## Crystals of four elements: net spin moment per atom outside the frozen 4f shells, formation energy and volume per atom

The values of net spin moment per atom outside the frozen 4f shells, formation energy and volume per atom in the table come from PBE calculations in VASP on 9 crystals of four elements.

```
crystal       structure  net moment per atom, without frozen 4f (μB)  formation energy (eV/atom)  volume per atom (Å³)
Tb2V5Co6Ni6        R-3m                                         0.00                      -0.161                 13.15
Nd2Mn3Cu9P7          Pm                                         0.21                      -0.450                 14.52
Ho3Ga2Fe4Si2       Immm                                         0.67                      -0.417                 16.95
Nd2LuNi3Si6        Cmmm                                         0.00                      -0.572                 17.13
La3SmNi4Si4        P4mm                                         0.00                      -0.720                 19.70
Dy4Zn4FeGe6      Cmc2_1                                         0.20                      -0.506                 19.92
TmNi6Te6Se2         R-3                                         0.00                      -0.539                 20.92
Dy6Y4Zn3Fe     P6_3/mmc                                         0.00                      -0.169                 26.14
Nd5Er3Ga3Co      P6_3mc                                         0.00                      -0.354                 26.84
```

The table places Tb2V5Co6Ni6 at the top in formation energy, with -0.161 eV/atom, and La3SmNi4Si4 at the bottom, with -0.720 eV/atom. In this table, the formation energy and the volume per atom show no clear relation. Splitting the table, we find a mean formation energy of -0.570 eV/atom for the 3 crystals that contain silicon and of -0.363 eV/atom for all others.